**Crystals that contain germanium and their calculated estimated Vickers hardness, elastic constant C44 and mean nearest-neighbour distance**

This table gives the estimated Vickers hardness, elastic constant C44 and mean nearest-neighbour distance of 9 crystals that contain germanium as calculated with SevenNet-l3i5 in SevenNet 0.13.0.

```
crystal      structure  estimated Vickers hardness (GPa)  C44 (GPa)  mean nearest-neighbour distance (Å)
GeSn       zinc blende                              2.35       16.6                                 2.66
Si3Ge5Sn2        I-4m2                              3.99       28.6                                 2.48
Si3Ge2Sn          P3m1                              4.97       30.8                                 2.45
Si3Ge7             R3m                              5.14       31.3                                 2.43
SiGe       zinc blende                              6.02       45.5                                 2.42
Si3Ge            P-4m2                              6.67       50.9                                 2.38
GeSn2N4          I-42d                              9.63       70.1                                 1.95
Ge3Sn3N8           P-6                              7.79       43.9                                 1.91
Si4GeC5            I-4                             19.04      178.5                                 1.91
```

The elastic constant C44 spans from 16.6 GPa for GeSn to 178.5 GPa for Si4GeC5. In most pairs of crystals, the one with the higher elastic constant C44 also has the higher estimated Vickers hardness. Compare SiGe with Ge3Sn3N8: although SiGe has the higher elastic constant C44, 45.5 GPa as opposed to 43.9 GPa, its estimated Vickers hardness (6.02 GPa) is lower than that of Ge3Sn3N8 (7.79 GPa).